Calculated volume per atom, longitudinal speed of sound and elastic constant C11 of crystals of two elements

11 crystals of two elements listed. Their volume per atom, longitudinal speed of sound and elastic constant C11 were calculated with r2SCAN, run in GPAW 26.7.0.

| crystal | volume per atom (Å³) | longitudinal speed of sound (km/s) | C11 (GPa) |
|---|---|---|---|
| VB2 (P6/mmm) | 7.810 | 10.98 | 707 |
| GeSn (wurtzite) | 28.678 | 4.29 | 107 |
| CsAu (CsCl type) | 39.334 | 1.88 | 22 |
| Cd2Ge (antifluorite) | 23.044 | 3.26 | 73 |
| NbTe4 (P4/mcc) | 29.968 | 3.28 | 85 |
| GaSb (zinc blende) | 28.686 | 4.28 | 88 |
| Si3Bi4 (P-43m) | 31.311 | 3.16 | 64 |
| MoSi2 (P6_222) | 13.359 | 8.32 | 436 |
| Cu2S (Pn-3m) | 19.725 | 4.10 | 75 |
| BaPt2 (cubic Laves) | 21.569 | 3.51 | 161 |
| SiGe (P3m1) | 21.480 | 6.57 | 179 |

- For elastic constant C11, VB2 is at the top with 707 GPa and CsAu at the bottom with 22 GPa.
- Longitudinal speed of sound and elastic constant C11 tend to rise together here. There are exceptions.
- GaSb and BaPt2 go against this. Longitudinal speed of sound: 4.28 km/s for GaSb, 3.51 km/s for BaPt2. Elastic constant C11: 88 GPa for GaSb, 161 GPa for BaPt2. So GaSb has the higher longitudinal speed of sound but the lower elastic constant C11.